### Computed lattice parameter b, lattice parameter a and formation energy in crystals of space group Cmm2 that contain phosphorus

Here I collect 7 crystals of space group Cmm2 that contain phosphorus together with their lattice parameter b, lattice parameter a and formation energy. All values come from my own PET-OMAD-S calculations in UPET.

| crystal | b (Å) | a (Å) | formation energy (eV/atom) |
|---|---|---|---|
| Ga2In2Sb3P | 8.69 | 8.6416 | -0.1032 |
| Mg3Sb2As2P2 | 8.90 | 8.5657 | -0.0966 |
| Nb2Cd3Sb2P2 | 8.86 | 8.2047 | 0.0511 |
| Al2In2SbP3 | 8.28 | 8.1835 | -0.2619 |
| Ga2In2SbP3 | 8.25 | 8.1668 | -0.1903 |
| Sc3Al3Ga2P8 | 7.88 | 7.8853 | -0.6165 |
| In2B2SbP3 | 7.47 | 6.6213 | 0.1386 |

At one end of the range in lattice parameter a stands Ga2In2Sb3P with 8.6416 Å, at the other In2B2SbP3 with 6.6213 Å. On the whole, crystals with a larger lattice parameter b also have a larger lattice parameter a, though the rule is not strict. Compare Mg3Sb2As2P2 and Ga2In2Sb3P. The lattice parameter b is 8.90 Å for Mg3Sb2As2P2 and 8.69 Å for Ga2In2Sb3P, the lattice parameter an 8.5657 Å and 8.6416 Å. Here the crystal with the larger lattice parameter b has the smaller lattice parameter a, contrary to the trend.